## Density, transverse speed of sound and Young's modulus of selected crystals that contain phosphorus

Using MACE-MPA-0+D3(BJ) within MACE, we calculated the density, transverse speed of sound and Young's modulus of 7 crystals that contain phosphorus. The results are collected in the table.

```
crystal        structure  density (g/cm³)  transverse speed of sound (km/s)  Young's modulus (GPa)
In5Sb2AsP2           R3m            5.317                              1.85                     49
In2AsP               R3m            5.115                              2.15                     63
Zn2Sn2AsP3            C2            4.796                              2.58                     84
Al3Ga3SbAs3P2       P31m            4.246                              2.90                     93
GaAlP2             P-4m2            3.257                              3.60                    110
Y2AsPO8            I-4m2            4.445                              3.59                    151
Al3BP2N2           P-4m2            2.965                              4.92                    183
```

Crystals with a higher density tend to have a lower transverse speed of sound. A counterexample is given by Y2AsPO8 and Al3Ga3SbAs3P2. With a density of 4.445 g/cm³, Y2AsPO8 exceeds Al3Ga3SbAs3P2 (4.246 g/cm³) in this respect, but its transverse speed of sound, 3.59 km/s, is higher than the 2.90 km/s found for Al3Ga3SbAs3P2.